**Calculated mean nearest-neighbour distance, formation energy and density of crystals of three elements**

The table collects SevenNet-l3i5 results from SevenNet 0.13.0 for the mean nearest-neighbour distance, formation energy and density of 16 crystals of three elements.

```
crystal      structure  mean nearest-neighbour distance (Å)  formation energy (eV/atom)  density (g/cm³)
Fe2RuSn          F-43m                                 2.67                      0.0437            9.431
ZrHfO4          I4_1/a                                 2.06                     -3.4029            8.020
BaCO3             Pnma                                 1.57                     -2.2464            3.737
TiVSi     half-Heusler                                 2.58                      0.3068            4.002
Al2Cu5Ag          Amm2                                 2.60                     -0.1365            7.506
Si5SnC6           P31m                                 1.91                     -0.0493            4.079
TaNiSi    half-Heusler                                 2.44                     -0.4410            9.956
GaIn5N6             Cm                                 2.09                     -0.0167            6.566
SnSiO4          C222_1                                 1.69                     -2.0354            3.335
Zn3SeS2           P3m1                                 2.38                     -0.7711            4.392
LuTaO4            Cmmm                                 2.03                     -3.2098            8.933
NiAg2Sn         Pmn2_1                                 2.79                      0.0063            9.527
ZrSiC2             R3m                                 1.99                      0.0768            4.279
LiNbO2           P-6m2                                 2.08                     -1.8465            5.301
MgCd2Se3        P6_3mc                                 2.65                     -0.8261            4.640
LaPtGe          I4_1md                                 2.76                     -1.1270            9.627
```

NiAg2Sn has the largest mean nearest-neighbour distance in the table (2.79 Å), and BaCO3 has the smallest mean nearest-neighbour distance (1.57 Å). A higher density largely goes together with a larger mean nearest-neighbour distance, though not for every pair of crystals.

The tendency does not hold for LuTaO4 and TiVSi. With a density of 8.933 g/cm³, LuTaO4 exceeds TiVSi (4.002 g/cm³) in this respect, but its mean nearest-neighbour distance of 2.03 Å is smaller than that of TiVSi, which is 2.58 Å. Close agreement in density, 4.002 g/cm³ for TiVSi and 4.079 g/cm³ for Si5SnC6, comes with a clear difference in mean nearest-neighbour distance, 2.58 Å and 1.91 Å.